Each row gives one of 14 films with (10-10) faces. The columns hold the mean nearest-neighbour distance and surface energy, as calculated with MEAM in LAMMPS.

```
crystal       crystal structure    film  mean nearest-neighbour distance (Å)  surface energy (J/m²)
FePd(10-10)           NiAs type   9.3 Å                                2.641                    1.8
NiCu(10-10)                R-3m   5.1 Å                                2.464                    1.6
LiMg2(10-10)                R32   7.9 Å                                2.942                    0.7
FePt(10-10)                R-3m   5.5 Å                                2.585                    2.5
Zr(10-10)                   hcp  16.5 Å                                3.150                    2.2
NiPt(10-10)                R-3m   4.6 Å                                2.498                    1.9
Ni2Pd(10-10)          CdI2 type   9.1 Å                                2.482                    1.6
Ti(10-10)                   hcp  20.1 Å                                2.869                    2.3
Ir(10-10)                   hcp   9.5 Å                                2.708                    2.9
CaMg2(10-10)           P6_3/mmc   5.4 Å                                3.175                    0.7
CoCu(10-10)               P-3m1   4.3 Å                                2.429                    1.6
NiPd(10-10)                R-3m   6.1 Å                                2.503                    1.5
Co2Pd(10-10)          CdI2 type   6.8 Å                                2.475                    2.0
AlN(10-10)             wurtzite  21.4 Å                                1.887                    1.6
```

Knowing the mean nearest-neighbour distance of a crystal in this table says little about its surface energy. A similar mean nearest-neighbour distance does not mean a similar surface energy. Zr(10-10) has 3.150 Å and 2.2 J/m², while CaMg2(10-10) has 3.175 Å and 0.7 J/m².